Calculations with PBEsol in FLEUR gave the Fermi velocity, degree of spin polarisation near the Fermi level and net spin moment per atom shown here. The set covers 11 crystals that contain nickel. The input structures had been relaxed with PBE first.

```
crystal      structure  mean Fermi velocity (×10⁵ m/s)  degree of spin polarisation (%)  net moment per atom (μB)
MnGaNiPt         F-43m                            4.77                               30                     1.046
FeCoNiPt          Pmmm                            3.56                               50                     1.421
MnFeNi2         P4/mmm                            3.51                               37                     1.872
FeNiPt2         P4/mmm                            3.45                               54                     1.187
Fe2NiPt           P2/m                            3.10                               56                     1.607
Co2NiIr           R-3m                            2.72                               44                     1.140
NiAgRu            Fmm2                            2.44                               19                     0.372
NiAu           WC type                            2.39                               71                     0.236
GaNi3       Cu3Au type                            2.13                               32                     0.146
CoNi2Pd          F-43m                            2.12                               77                     0.865
NiMoSi    half-Heusler                            2.01                               19                     0.442
```

In most cases, where the net spin moment per atom is larger, the Fermi velocity is higher. Not all pairs follow the trend. Fe2NiPt has a larger net spin moment per atom than MnGaNiPt (1.607 μB vs. 1.046 μB). Its Fermi velocity is lower, though: 3.10 ×10⁵ m/s vs. 4.77 ×10⁵ m/s.